Survey of crystals of space group I-4m2: effective electron mass and formation energy

For 7 crystals of space group I-4m2, the effective electron mass and formation energy were calculated with HSE06, using the unnamed code. The table collects the results. Unlike the other columns, the mean atomic mass comes from the chemical formula, not from the calculations.

| crystal | electron mass (mₑ) | mean atomic mass (u) | formation energy (eV/atom) |
|---|---|---|---|
| Zn3Be2SeS4 | 0.262 | 42.1 | −0.99 |
| Mg2Zn3SeS4 | 0.214 | 45.2 | −1.17 |
| Ga2CuPS2 | 0.199 | 49.7 | −0.65 |
| Zn3Cd2SeS4 | 0.173 | 62.8 | −0.87 |
| Zn3Hg2SeS4 | 0.136 | 80.5 | −0.67 |
| Ga5In3Sb8 | 0.026 | 104.2 | −0.23 |
| Ga3In5Sb8 | 0.022 | 109.8 | −0.22 |

Ranking the crystals by effective electron mass reverses their ranking by mean atomic mass exactly. A mean effective electron mass of 0.196 mₑ holds for the 4 crystals that contain selenium, against 0.082 mₑ for the rest. The effective electron mass ranges from 0.022 mₑ for Ga3In5Sb8 to 0.262 mₑ for Zn3Be2SeS4.